The table lists 6 crystals that contain chromium with their net spin moment per atom and minimum optical phonon frequency, calculated with PBEsol in VASP.

```
crystal             net moment per atom (μB)  min. optical phonon at Γ (cm⁻¹)
CrRh3 (Cu3Au type)                     0.286                           168.59
CrBO3 (R-3c)                           0.600                           265.08
CrBiO3 (R32)                           0.600                            82.36
Li2CrSe2 (P-4m2)                       0.800                            98.06
Cr2CdS4 (spinel)                       0.857                            95.35
Cr2SeS (P3m1)                          2.000                            31.20
```

Net spin moment per atom: maximum for Cr2SeS (2.000 μB), minimum for CrRh3 (0.286 μB). The minimum optical phonon frequency and the net spin moment per atom tend to move in opposite directions. An exception is Li2CrSe2: its minimum optical phonon frequency is higher than that of CrBiO3 (98.06 cm⁻¹ against 82.36 cm⁻¹), yet its net spin moment per atom is larger (0.800 μB against 0.600 μB).